## Calculated values of density, mean nearest-neighbour distance and band gap for crystals of space group Cm

Using rev-vdW-DF2 in VASP 6.6.1, we calculated the density, mean nearest-neighbour distance and band gap of 7 crystals of space group Cm, which the table below summarizes.

```
crystal       density (g/cm³)  mean nearest-neighbour distance (Å)  band gap (eV)
PtWTe4                   9.40                                 2.69          0.000
ReMoSe4                  8.14                                 2.52          0.000
Nb2W2TeSe4S3             7.24                                 2.50          0.000
Bi6Te3SeS5               7.10                                 2.87          0.935
Zr4Se5S3                 4.91                                 2.59          0.161
SbP5                     3.65                                 2.31          0.210
ICl3F12                  3.11                                 1.79          1.407
```

- Nb2W2TeSe4S3 and Bi6Te3SeS5 have nearly the same density (7.24 g/cm³ and 7.10 g/cm³) but clearly different values of the band gap (0.000 eV and 0.935 eV).
- A higher density is, in most cases, accompanied by a smaller band gap.
- Bi6Te3SeS5 departs from this trend. Its density is higher than that of Zr4Se5S3 (7.10 g/cm³ against 4.91 g/cm³), yet its band gap is larger (0.935 eV against 0.161 eV).